Crystals of two elements and their calculated minimum direct gaps

For 17 crystals of two elements, the minimum direct gaps were calculated with evGW@r2SCAN, using VASP 6.6.1. The results are given in the table below. Prior to the calculations, each crystal structure had been relaxed with r2SCAN. The column of mean atomic mass requires no calculation, as it is determined by the formula.

```
crystal    structure  minimum direct gap (eV)  mean atomic mass (u)
NaN3            C2/m                      8.9                  16.3
LiN3            C2/m                      8.5                  12.2
SrO2            Cmcm                      6.8                  39.9
HfO2          P2_1/c                      6.5                  70.2
PbCl2           Pnma                      5.9                  92.7
MgS           P6_3mc                      5.8                  28.2
GeC           P6_3mc                      4.5                  42.3
MgTe     zinc blende                      4.4                  76.0
MgTe        P4_2/mnm                      4.4                  76.0
ZnS           P6_3mc                      3.9                  48.7
AlAs     zinc blende                      3.4                  51.0
AlAs        wurtzite                      3.0                  51.0
CdS           P6_3mc                      2.3                  72.2
Si3Ge            R3m                      2.0                  39.2
Si3Sn            R3m                      1.1                  50.7
CrSi2         P6_222                      0.9                  36.1
MoSi2         P6_222                      0.8                  50.7
```

Among these crystals, the minimum direct gap of NaN3 is the largest, at 8.9 eV. That of MoSi2 is the smallest, at 0.8 eV. The mean atomic mass and the minimum direct gap show no clear relation in this table. For the 4 crystals that contain silicon, the minimum direct gap averages 1.2 eV. The other crystals average 5.3 eV.